We run PBE calculations in GPAW on 13 crystals of space group Cm and collect their formation energy and volume per atom in the table below. Unlike the other columns, the mean atomic mass follows from the formula rather than from the calculations.

| crystal | mean atomic mass (u) | formation energy (eV/atom) | volume per atom (Å³) |
|---|---|---|---|
| Si3Ge13 | 64 | 0.0155 | 23.23 |
| GaInAs2 | 84 | -0.2865 | 26.60 |
| Bi3Sb | 187 | 0.0065 | 35.56 |
| Si3Ge9Sn4 | 76 | 0.0783 | 25.98 |
| Bi3P | 164 | 0.0862 | 31.59 |
| Bi3As | 175 | 0.0171 | 32.90 |
| Ga5InAs6 | 76 | -0.3234 | 24.86 |
| AlGa3O6 | 33 | -2.0689 | 10.85 |
| SiGe11 | 69 | 0.0078 | 23.63 |
| K2Pt4Se3S3 | 99 | -0.6632 | 25.29 |
| Li3PSeS3 | 28 | -0.8942 | 20.83 |
| Ge13Sn3 | 81 | 0.0343 | 26.17 |
| Zn2Cd2HgSe3S2 | 86 | -0.5905 | 25.65 |

When the volume per atom goes up, the mean atomic mass mostly goes up with it. Ge13Sn3 breaks this: its volume per atom is 26.17 Å³ against 25.29 Å³ for K2Pt4Se3S3, so it has the larger volume per atom, yet its mean atomic mass of 81 u is lower than the 99 u of K2Pt4Se3S3. If we scan the volume per atom column, Bi3Sb comes out on top and AlGa3O6 ends up at the bottom.